## Calculated Poisson's ratio, formation energy and band gap for crystals that contain lead

The values in the table were obtained from vdW-DF-C09 calculations in SIESTA 5.4.2 and cover the Poisson's ratio, formation energy and band gap of 8 crystals that contain lead.

| crystal | structure | Poisson's ratio | formation energy (eV/atom) | band gap (eV) |
|---|---|---|---|---|
| BaPbO3 | cubic perovskite | 0.2386 | -2.00 | 0.00 |
| SnPbO2 | P4/nmm | 0.2840 | -1.29 | 0.51 |
| Ba3Al2Pb2 | Immm | 0.2653 | -0.54 | 0.00 |
| GePb3C2 | Imm2 | 0.3076 | 1.18 | 0.00 |
| Ag2PbS2 | P-3m1 | 0.3700 | -0.37 | 0.30 |
| Sr2PbO4 | I4/mmm | 0.2734 | -2.21 | 1.10 |
| PdPb2 | I4/mmm | 0.4026 | -0.14 | 0.00 |
| PbTiO3 | cubic perovskite | 0.2716 | -2.60 | 1.64 |

The Poisson's ratio ranged from 0.2386 for BaPbO3 to 0.4026 for PdPb2, so these two crystals had the lowest and the highest Poisson's ratio in the set. The formation energy and the Poisson's ratio mostly rose together: crystals with a higher formation energy generally showed a higher Poisson's ratio.

BaPbO3 did not follow this tendency. Its formation energy was higher than that of PbTiO3 (-2.00 eV/atom against -2.60 eV/atom), yet its Poisson's ratio was lower, at 0.2386 against 0.2716. Splitting the table gave a mean Poisson's ratio of 0.2669 for the 4 crystals that contain oxygen and of 0.3364 for the rest.